This section turns to 12 point defects in crystals that contain silicon, whose maximum gap near the Fermi level and maximum atomic spin moment were computed with HSEsol as implemented in VASP 6.6.1 and are listed in the table that follows. Structural relaxation had been performed earlier with PBEsol, and the resulting crystal structures were used as they were.

| crystal | crystal structure | defect | max. gap near the Fermi level (eV) | max. spin moment of an atom (μB) |
|---|---|---|---|---|
| SiGeO4 | Pmmm | 25% Fe | 1.8 | 1.811 |
| Si5GeN8 | Pm | 20% Al | 4.5 | 0.333 |
| Si2GeO6 | C2 | In-doped, cell of 36 atoms | 5.5 | 0.174 |
| SnSiO4 | Cmmm | Sn vacancy, cell of 23 atoms | 2.9 | 0.279 |
| TiSiC2 | P3m1 | Ta-doped, cell of 36 atoms | 1.2 | 0.136 |
| Si2GeN4 | P2_1/m | Al-doped, cell of 28 atoms | 4.2 | 0.268 |
| OsSi | R3 | 12.5% Ir, +1% biaxial strain in the (111) plane | 0.6 | 0.220 |
| MgSiN2 | Pna2_1 | Si vacancy, cell of 31 atoms | 2.6 | 0.583 |
| Si3N4 | P31c | N vacancy (site 1 of 4), cell of 27 atoms | 1.8 | 0.223 |
| Mg4TiSiO8 | P3m1 | 12.5% F | 4.7 | 0.873 |
| ZnSiO3 | Imm2 | Zn vacancy, cell of 29 atoms | 3.7 | 0.416 |
| SiO2 | P3_221 | 16.7% N | 3.7 | 0.581 |

Within this set, In-doped Si2GeO6 has the largest maximum gap near the Fermi level, at 5.5 eV, whereas OsSi with 12.5% Ir has the smallest maximum gap near the Fermi level, at 0.6 eV. The maximum gap near the Fermi level offers little guidance as to the maximum atomic spin moment here, since the two show no clear connection across the table. The 4 crystals that contain germanium have a mean maximum gap near the Fermi level of 4.0 eV, while the remaining ones have a mean of 2.6 eV.